Crystals of space group P-4m2 that contain sulfur: calculated lattice parameter a and density

We collect here the lattice parameter a and density of 6 crystals of space group P-4m2 that contain sulfur. Each value was computed with PBE+D3(BJ) using the unnamed code.

```
crystal   a (Å)  density (g/cm³)
Bi2SI2O    4.30            7.455
HfSn3S8    4.27            4.955
Bi2SBr2O   4.25            7.415
Bi2SCl2O   4.21            6.861
SiSnS4     3.53            3.319
TiSiS4     3.43            2.627
```

The data show a tendency for the density and the lattice parameter a to move together. A crystal with a higher density mostly has a larger lattice parameter a. The trend does not hold for Bi2SBr2O relative to HfSn3S8. The density is higher for Bi2SBr2O (7.415 g/cm³) than for HfSn3S8 (4.955 g/cm³). The lattice parameter a of Bi2SBr2O (4.25 Å) is nonetheless smaller than that of HfSn3S8 (4.27 Å). At 7.455 g/cm³, the density of Bi2SI2O is the highest in the set. At 2.627 g/cm³, that of TiSiS4 is the lowest.